Table of maximum atomic spin moment and degree of spin polarisation near the Fermi level for crystals that contain sulfur

Below are 9 crystals that contain sulfur. Their maximum atomic spin moment and degree of spin polarisation near the Fermi level come from calculations with WC in SIESTA. The crystal structures were relaxed with PBE+D3(BJ) before these calculations.

| crystal | max. spin moment of an atom (μB) | degree of spin polarisation (%) |
|---|---|---|
| VMoS4 (P-6m2) | 0.5 | 27.38 |
| VWS4 (P-6m2) | 0.6 | 28.18 |
| VSnS4 (P-6m2) | 0.5 | 48.56 |
| HfVS4 (P-6m2) | 0.8 | 52.89 |
| VSnSe2S2 (P-3m1) | 1.4 | 67.44 |
| HfVSe2S2 (P-3m1) | 1.3 | 68.67 |
| VPtS4 (P2/m) | 1.2 | 72.99 |
| VPtSe2S2 (P-3m1) | 1.5 | 74.76 |
| V2SbAsS6 (Cm) | 2.0 | 99.54 |

The degree of spin polarisation near the Fermi level is highest for V2SbAsS6, at 99.54 %. It is lowest for VMoS4, at 27.38 %. There is a trend in the table. Crystals with a higher degree of spin polarisation near the Fermi level tend to have a larger maximum atomic spin moment. An exception is VPtS4. Its degree of spin polarisation near the Fermi level is higher than that of VSnSe2S2, at 72.99 % against 67.44 %. Its maximum atomic spin moment is smaller, though, at 1.2 μB against 1.4 μB.